### Volume per atom, c-axis Drude plasma energy, c-axis product of resistivity and mean free path and transverse speed of sound of crystals of space group P4mm that contain ruthenium

All values below are calculated results, not measurements: volume per atom, c-axis Drude plasma energy, c-axis product of resistivity and mean free path and transverse speed of sound of 11 crystals of space group P4mm that contain ruthenium, obtained with PBEsol using the unnamed code.

\begin{tabular}{lrrrr}
\hline
crystal & volume per atom (Å³) & c-axis Drude plasma energy (eV) & c-axis product of resistivity and mean free path (×10⁻¹⁶ Ω m²) & transverse speed of sound (km/s) \\
\hline
TiTaNbRu3 & 15.1 & 4.5 & 7.8 & 2.84 \\
ZrTaNbRu3 & 16.0 & 5.0 & 7.9 & 2.48 \\
HfTaNbRu3 & 15.8 & 4.7 & 8.5 & 2.46 \\
Ti2CuRu & 14.1 & 4.4 & 8.6 & 3.06 \\
NbAlNiRu & 13.7 & 4.5 & 10.6 & 2.79 \\
NbAlRhRu & 14.3 & 4.5 & 11.6 & 3.15 \\
CuAgIrRu & 13.9 & 4.0 & 16.6 & 2.76 \\
NbPtIrRu & 14.9 & 3.4 & 22.2 & 2.71 \\
Al3CoNiRu & 12.1 & 3.4 & 25.8 & 4.04 \\
Al3NiIrRu & 12.8 & 4.0 & 26.1 & 3.56 \\
TiAgRuW & 15.6 & 2.1 & 47.4 & 2.44 \\
\hline
\end{tabular}

- The largest volume per atom in the table belongs to ZrTaNbRu3 (16.0 Å³), the smallest to Al3CoNiRu (12.1 Å³).
- Transverse speed of sound and volume per atom run against each other here: a higher transverse speed of sound mostly comes with a smaller volume per atom.
- NbAlRhRu goes against this: its transverse speed of sound is higher than that of NbAlNiRu (3.15 km/s against 2.79 km/s), yet its volume per atom is larger (14.3 Å³ against 13.7 Å³).
- A further exception is TiTaNbRu3 against CuAgIrRu. TiTaNbRu3 has 2.84 km/s for transverse speed of sound and CuAgIrRu has 2.76 km/s, so TiTaNbRu3 has the higher transverse speed of sound, while the volume per atom of TiTaNbRu3 (15.1 Å³) is larger than that of CuAgIrRu (13.9 Å³).
- The substitution series TiTaNbRu3 15.1 Å³, ZrTaNbRu3 16.0 Å³, HfTaNbRu3 15.8 Å³ shows no steady direction in volume per atom.